### Calculated band gap and volume per atom for crystals that contain oxygen

The table below lists the band gap and volume per atom of 7 crystals that contain oxygen, calculated with LDA in Quantum ESPRESSO.

```
crystal,structure,band gap (eV),volume per atom (Å³)
Sr3MgO4,Pm-3m,2.2,14.928
MgCuO2,I4_1/amd,0.0,9.078
BaMoO4,I4_1/a,4.0,15.794
BaNaZrBiO6,F-43m,1.6,13.999
CoPdO2,R-3m,0.0,9.807
Na3ClO,Pm-3m,2.2,16.955
TaPbNO2,P4/mmm,0.3,12.938
```

As a rule, where the band gap was larger, the volume per atom was larger too. Against the tendency, BaMoO4 shows a larger band gap than Na3ClO (4.0 eV vs. 2.2 eV), while its volume per atom is smaller (15.794 Å³ vs. 16.955 Å³). Na3ClO came out with the largest volume per atom, 16.955 Å³. At the other end, MgCuO2 gave 9.078 Å³.

The LDA band gaps were expected to be somewhat smaller than measured ones, as is usual for this method.